This table gives the density and volume per atom for 9 crystals of the WC type. The values come from calculations with PBE, done in the unnamed code. Unlike the other columns, the mean atomic mass comes from the formula alone.

\begin{tabular}{lrrr}
\hline
crystal & density (g/cm³) & mean atomic mass (u) & volume per atom (Å³) \\
\hline
WBi & 15.47 & 196 & 21.08 \\
ZnAu & 13.08 & 131 & 16.65 \\
CsPt & 9.54 & 164 & 28.55 \\
FeGe & 7.90 & 64 & 13.50 \\
BeTe & 5.63 & 68 & 20.13 \\
NiSi & 5.50 & 43 & 13.09 \\
NaCu & 4.06 & 43 & 17.68 \\
SiN & 3.99 & 21 & 8.75 \\
KI & 2.96 & 83 & 46.60 \\
\hline
\end{tabular}

The volume per atom of KI is 46.60 Å³, the largest in the table. The volume per atom of SiN is 8.75 Å³, the smallest. The table shows a link between the two properties. A larger volume per atom mostly comes with a higher mean atomic mass. The tendency fails for BeTe and ZnAu. Of the two, BeTe has the larger volume per atom, with 20.13 Å³ against 16.65 Å³. But the mean atomic mass of BeTe is lower: 68 u against 131 u. KI and WBi also depart from the trend. With 46.60 Å³, KI has a larger volume per atom than WBi, which has 21.08 Å³. The mean atomic mass of KI (83 u) is still lower than the mean atomic mass of WBi (196 u).